Let's look at 10 crystals of space group I-4. We use GPAW with WC to calculate their band gaps, and the table sums them up. We don't relax the structures in these runs. That step uses PBE, a different method, and happens first. We work out the mean atomic mass from the formula, so it isn't a result of the calculations. Whether all of these crystals can be made is something these calculations do not show. A few exist only on paper.

| crystal | band gap (eV) | mean atomic mass (u) |
|---|---|---|
| In2CdTe4 | 0.76 | 121.78 |
| Hg2GeSe4 | 0.34 | 112.81 |
| Ga2CdTe4 | 0.96 | 108.89 |
| CdCu2GeTe4 | 0.00 | 102.82 |
| Al2CdTe4 | 1.58 | 96.68 |
| GaCuBTe4 | 0.00 | 93.50 |
| GeSnSe4 | 1.42 | 84.54 |
| LaScTa2O8 | 3.72 | 56.15 |
| Cu2ZnSnS4 | 0.00 | 54.93 |
| GaCuBS4 | 0.00 | 38.90 |

Knowing the band gap of a crystal here tells us little about its mean atomic mass.